# Crystals of space group R3m that contain carbon and their calculated effective electron mass and band gap

Listed below are the calculated effective electron mass and band gap of 6 crystals of space group R3m that contain carbon. All values come from GFN1-xTB calculations carried out in tblite. The geometries used here come from a relaxation carried out beforehand with PBE.

\begin{tabular}{lrr}
\hline
crystal & electron mass (mₑ) & band gap (eV) \\
\hline
Si6PbC7 & 0.54 & 1.47 \\
TiSi4C5 & 1.73 & 0.48 \\
ZrSi4C5 & 4.14 & 1.07 \\
ZrSi6C7 & 4.23 & 0.93 \\
Si6GeC7 & 0.52 & 2.24 \\
HfSi4C5 & 3.10 & 1.40 \\
\hline
\end{tabular}

As a general tendency, the band gap is smaller where the effective electron mass is larger. The tendency does not hold for every pair. For ZrSi4C5, the effective electron mass is larger than for TiSi4C5 (4.14 mₑ and 1.73 mₑ), but the band gap is larger (1.07 eV and 0.48 eV). For TiSi4C5 0.48 eV, ZrSi4C5 1.07 eV, HfSi4C5 1.40 eV, where one element is replaced by the next one down its group, the band gap increases at each step.